Listed here are 7 films with (110) faces with their maximum atomic spin moment, density of states near the Fermi level and surface energy. All values were calculated with PBEsol in Quantum ESPRESSO.

| crystal | crystal structure | film | max. spin moment of an atom (μB) | DOS within 0.2 eV of the Fermi level (states/eV per atom) | surface energy (J/m²) |
|---|---|---|---|---|---|
| BeCo(110) | CsCl type | 3.6 Å | 1.13 | 1.25 | 2.99 |
| Co3Pd(110) | Pmmm | 6.2 Å | 1.91 | 1.11 | 2.14 |
| CoNiCu(110) | Imm2 | 10.1 Å | 1.81 | 1.09 | 2.09 |
| Co(110) | fcc | 7.3 Å | 1.88 | 1.07 | 2.90 |
| MnAlCo2(110) | Heusler | 8.0 Å | 2.90 | 1.00 | 2.71 |
| TiCo2Sn(110) | Heusler | 8.5 Å | 0.68 | 0.80 | 1.80 |
| FeB(110) | I4_1/amd | 4.1 Å | 1.57 | 0.76 | 2.56 |

Sorting the entries by maximum atomic spin moment gives no recognizable pattern in the surface energy. Of all entries, MnAlCo2(110) has the largest maximum atomic spin moment (2.90 μB) and TiCo2Sn(110) the smallest (0.68 μB). Co3Pd(110) and Co(110) have nearly the same maximum atomic spin moment (1.91 μB and 1.88 μB) but clearly different values of surface energy (2.14 J/m² and 2.90 J/m²).